# Calculated maximum atomic spin moment and degree of spin polarisation near the Fermi level in crystals of three elements

Calculated maximum atomic spin moment and degree of spin polarisation near the Fermi level are given here for 9 crystals of three elements. The method is PW91, and the program is SIESTA. The structures used here come from an earlier relaxation with PBEsol.

```
crystal          structure  max. spin moment of an atom (μB)  degree of spin polarisation (%)
Li2VSe2               Fmm2                              2.91                            99.91
VPtSi         half-Heusler                              1.12                            99.47
CoPdPt                P3m1                              1.99                            66.55
BaTi3O6             P4/mmm                              1.54                            56.27
BaFeO3    cubic perovskite                              2.90                            14.18
YScFe4               F-43m                              1.74                             9.08
CoIr2Ru3             P-3m1                              1.32                             8.87
Mn2Ni5Pt              Cmmm                              3.33                             5.46
FeMoSi2               P2_1                              0.71                             1.15
```

The maximum atomic spin moment is largest for Mn2Ni5Pt (3.33 μB). It is smallest for FeMoSi2 (0.71 μB). Across this table, knowing the maximum atomic spin moment of a crystal says little about its degree of spin polarisation near the Fermi level.